**Films that contain germanium: calculated surface energy and mean nearest-neighbour distance**

Below are calculated values of the surface energy and mean nearest-neighbour distance for 12 films that contain germanium. The method is rigid-ion Morse, and the program is LAMMPS.

```
crystal         crystal structure    film  surface energy (J/m²)  mean nearest-neighbour distance (Å)
Al2SiGeO7(010)                 Cm   7.9 Å                  2.411                                 1.70
SiGeO4(100)                  Cmmm   9.2 Å                  2.066                                 1.77
ZrGeO4(010)                  Cmmm   6.8 Å                  2.029                                 1.91
ZnGeO3(11-20)                 R-3   7.6 Å                  1.852                                 1.83
GeO2(001)                    Pbcn   4.8 Å                  1.785                                 1.72
Ti2GeSnO8(010)               Immm   9.8 Å                  1.751                                 1.89
Zn2GeO4(110)                I-42d  10.1 Å                  1.317                                 1.77
Ca2Ge3O8(110)                C2/m   5.1 Å                  1.169                                 1.81
Mg2Ge3O8(100)                C2/m  14.6 Å                  0.936                                 1.86
GeSnO4(001)                I4_1/a  10.7 Å                  0.816                                 1.82
TiGeO4(100)                  Imm2   7.4 Å                  0.768                                 1.74
Li2GeO3(100)               Cmc2_1  14.4 Å                  0.726                                 1.78
```

The data give no clear trend between the surface energy and the mean nearest-neighbour distance. The mean nearest-neighbour distance ranges from 1.70 Å for Al2SiGeO7(010) to 1.91 Å for ZrGeO4(010).